For 9 crystals that contain oxygen we have calculated the elastic constant C33, minimum optical phonon frequency and volume per atom with SevenNet-0, and the runs were done in SevenNet. The results are tabulated below.

```
crystal        structure  C33 (GPa)  min. optical phonon at Γ (cm⁻¹)  volume per atom (Å³)
ScInO3              P3m1      162.6                           115.55                  12.3
Sm2NbVO8             I-4      175.3                            95.76                  13.2
CeZnCuO4            I4mm       78.2                            78.54                  12.4
In2CO               P3m1      147.3                            76.63                  16.9
Y2GaInO6           P-6m2      201.0                            65.79                  13.7
K2Li2Ta3NbO12         R3      195.1                            27.31                  12.8
LaLu2BiO6          P-3m1      191.4                           -25.76                  16.1
Sc2SO2            I4/mmm      227.4                           -67.02                  14.2
MgTiO3              R-3c      249.4                          -238.89                  10.5
```

For elastic constant C33, the extremes are MgTiO3 at 249.4 GPa and CeZnCuO4 at 78.2 GPa, the former being the highest and the latter the lowest in the set. There is a general tendency in the table for a higher elastic constant C33 to go with a lower minimum optical phonon frequency, although it does not hold for every pair. ScInO3 goes against this: its elastic constant C33 is higher than that of CeZnCuO4 (162.6 GPa against 78.2 GPa), yet its minimum optical phonon frequency is higher (115.55 cm⁻¹ against 78.54 cm⁻¹). Sm2NbVO8 and In2CO also break the pattern. Although Sm2NbVO8 has a higher elastic constant C33 than In2CO (175.3 GPa and 147.3 GPa respectively), its minimum optical phonon frequency is higher: 95.76 cm⁻¹, compared with 76.63 cm⁻¹.

In the table below, any negative phonon frequency is an imaginary one. Where one appears, the structure is not stable as it stands.